Comparing volume per atom and density in crystals that contain tellurium

The table below collects the volume per atom and density for 13 crystals that contain tellurium, computed with PET-OMat-S in UPET 0.3.1. As for the mean atomic mass, that's read straight off the formula rather than computed.

| crystal | structure | volume per atom (Å³) | mean atomic mass (u) | density (g/cm³) |
|---|---|---|---|---|
| PbTe | rock salt | 35.491 | 167 | 7.832 |
| HgTe | P6_422 | 32.830 | 164 | 8.300 |
| Pb3TeSe2 | Immm | 31.839 | 151 | 7.885 |
| Pb5TeS4 | P-1 | 28.653 | 129 | 7.487 |
| CdSn2Te3 | P-3m1 | 31.446 | 122 | 6.448 |
| Rh3Te8 | R-3 | 25.164 | 121 | 7.976 |
| ScSnSbTe4 | F222 | 32.758 | 114 | 5.763 |
| Cd8Te3Se5 | P3m1 | 32.250 | 105 | 5.397 |
| ScGeSbTe2Se2 | I-4m2 | 28.596 | 93 | 5.413 |
| RbK3Te4Se | Imm2 | 44.043 | 88 | 3.318 |
| MgZnTe2 | I-42d | 32.030 | 86 | 4.470 |
| Na2Sb2TeSe3 | Pm | 27.988 | 82 | 4.850 |
| Ga2TeS | Ima2 | 26.800 | 75 | 4.633 |

Most of the time, the crystal with the higher density is also the one with the higher mean atomic mass. Take Rh3Te8 and PbTe, though. The density of Rh3Te8 is higher, 7.976 g/cm³ to 7.832 g/cm³, but its mean atomic mass, at 121 u, is lower than the 167 u of PbTe. Split the table into the 3 crystals that contain lead and the others, and the mean density is 7.735 g/cm³ for the first group and 5.657 g/cm³ for the second. Whether all of these crystals can be made is not something these calculations show, and some are known only on paper.